### Elastic constant C13, density and Debye temperature across a set of crystals that contain cobalt

Below are the elastic constant C13, density and Debye temperature of 10 crystals that contain cobalt. All values come from calculations with MACE-MPA-0 in MACE.

| crystal | C13 (GPa) | density (g/cm³) | elastic Debye temperature (K) |
|---|---|---|---|
| In3CoCu (P3m1) | 52 | 8.3 | 268.2 |
| MnCdCoSi (P4mm) | 81 | 7.7 | 389.6 |
| CrCoAsP (P3m1) | 111 | 6.7 | 399.4 |
| ErCo4Si (P-6m2) | 125 | 8.7 | 370.8 |
| Al2CoCu (P4/mmm) | 131 | 6.0 | 497.2 |
| Co3Rh2Ru (P3m1) | 134 | 10.5 | 474.3 |
| MnCo2Ni2Pt2Ru (P4/mmm) | 163 | 12.4 | 402.9 |
| FeCo2Ni4Pt (P4mm) | 166 | 10.7 | 438.5 |
| V2Ga2CoRe3 (R3m) | 183 | 13.0 | 376.4 |
| Co2AgW (P4/mmm) | 204 | 12.7 | 340.4 |

At 204 GPa, the elastic constant C13 of Co2AgW is the highest in the set. That of In3CoCu, 52 GPa, is the lowest. Where the elastic constant C13 is higher, the density is usually higher too. With an elastic constant C13 of 131 GPa, Al2CoCu exceeds In3CoCu (52 GPa) in this respect, yet the density of Al2CoCu, 6.0 g/cm³, is lower than that of In3CoCu, 8.3 g/cm³.